The table below lists the mean nearest-neighbour distance, density and maximum zone-centre phonon frequency without LO shift of 7 crystals that contain tin, as calculated with MACE-MPA-0 in MACE 0.3.16.

| crystal | structure | mean nearest-neighbour distance (Å) | density (g/cm³) | max. phonon at Γ, no LO shift (cm⁻¹) |
|---|---|---|---|---|
| Sn2Pb3Se4S | Cm | 2.99 | 7.0 | 167 |
| In7Ag4Sn | P-43m | 2.91 | 7.4 | 129 |
| Ti12In2SiSn | P-6m2 | 2.84 | 5.7 | 238 |
| Cu3Pd3Sn2 | Pmm2 | 2.74 | 10.0 | 192 |
| Cu5Sn | R32 | 2.64 | 8.9 | 220 |
| HfCd2SnO6 | I4/m | 2.13 | 8.0 | 795 |
| SnTeO5 | Pnma | 1.87 | 4.1 | 852 |

Of the crystals in the table, Sn2Pb3Se4S has the largest mean nearest-neighbour distance, at 2.99 Å, and SnTeO5 the smallest mean nearest-neighbour distance, at 1.87 Å. Comparing the columns shows that a lower maximum zone-centre phonon frequency without LO shift mostly accompanies a larger mean nearest-neighbour distance, even if the pattern has exceptions. The tendency does not hold for Sn2Pb3Se4S and In7Ag4Sn. Here the crystal with the larger mean nearest-neighbour distance is Sn2Pb3Se4S (2.99 Å against 2.91 Å), but the maximum zone-centre phonon frequency without LO shift of Sn2Pb3Se4S (167 cm⁻¹) is higher than that of In7Ag4Sn (129 cm⁻¹).